For 13 crystals that contain germanium, the formation energy, density and volume per atom were calculated with PBEsol in VASP 6.6.1, and the results are collected in the following table.

| crystal | formation energy (eV/atom) | density (g/cm³) | volume per atom (Å³) |
|---|---|---|---|
| Si3Ge3Sb8 (Pm) | 0.34 | 4.7 | 31.92 |
| Ge4PbSe5 (I4/mmm) | -0.26 | 6.4 | 23.15 |
| ZrSi4Ge5 (Imm2) | 0.17 | 4.1 | 22.71 |
| Ag2WGeSe6 (R3) | -0.13 | 7.1 | 22.11 |
| NdIrGe3 (I4mm) | -0.72 | 9.6 | 19.13 |
| Si3Ge2C (Imm2) | 0.15 | 4.0 | 16.82 |
| PdWGe (P-62m) | 0.05 | 13.5 | 14.90 |
| TaWSi2Ge2 (Amm2) | -0.29 | 10.7 | 14.62 |
| Pd8SiGe3 (P-6m2) | -0.47 | 10.5 | 14.45 |
| Co3RuSi2Ge2 (Cm) | -0.41 | 7.8 | 12.78 |
| MgCdWGeO6 (R3) | -1.88 | 6.6 | 12.32 |
| FeCoGe2 (P2_1) | -0.25 | 9.0 | 12.06 |
| Si2GeN4 (R3m) | -0.83 | 5.0 | 8.82 |

- Crystals with a larger volume per atom tend to have a higher formation energy as well.
- An exception is provided by NdIrGe3 and FeCoGe2. The volume per atom is larger for NdIrGe3, at 19.13 Å³ compared with 12.06 Å³, yet the formation energy of NdIrGe3 is lower, at -0.72 eV/atom compared with -0.25 eV/atom.
- At one end of the range lies Si3Ge3Sb8, with a volume per atom of 31.92 Å³, and at the other end lies Si2GeN4, with a volume per atom of 8.82 Å³.